Listed below are 8 point defects in crystals that contain antimony with their change in volume per atom and distance to the site's neighbours. All values were computed with PBE+D3(BJ) using the unnamed code.

| crystal | crystal structure | defect | change in volume (%) | mean distance to neighbours (Å) |
|---|---|---|---|---|
| SbAs7 | Pm | Si-doped, cell of 32 atoms | -0.638 | 2.49 |
| Sb2Te3 | R-3m | Si-doped, cell of 35 atoms | -1.465 | 2.89 |
| Sb2TeSe | P3m1 | Cl-doped, cell of 48 atoms | 0.334 | 2.92 |
| Sb2S3 | R-3m | 7.14% Pb, −0.5% biaxial strain in the (0001) plane | 0.098 | 2.93 |
| Bi3SbTe5Se | P1 | Sn-doped, cell of 30 atoms | -1.188 | 3.06 |
| Sb2SeSI2 | P2_1/m | 25% Pb | 2.274 | 3.12 |
| AgSbI4 | P3m1 | Bi-doped, cell of 24 atoms | 0.653 | 3.16 |
| NbSbS4 | P-6m2 | I-doped, cell of 24 atoms | 5.763 | 3.21 |

At the two ends of the range in distance to the site's neighbours stand I-doped NbSbS4, with 3.21 Å, and Si-doped SbAs7, with 2.49 Å. Where the change in volume per atom is larger, the distance to the site's neighbours is mostly larger too. Cl-doped Sb2TeSe and Sn-doped Bi3SbTe5Se depart from this. Cl-doped Sb2TeSe has the larger change in volume per atom (0.334 % against -1.188 %), yet its distance to the site's neighbours is smaller (2.92 Å against 3.06 Å).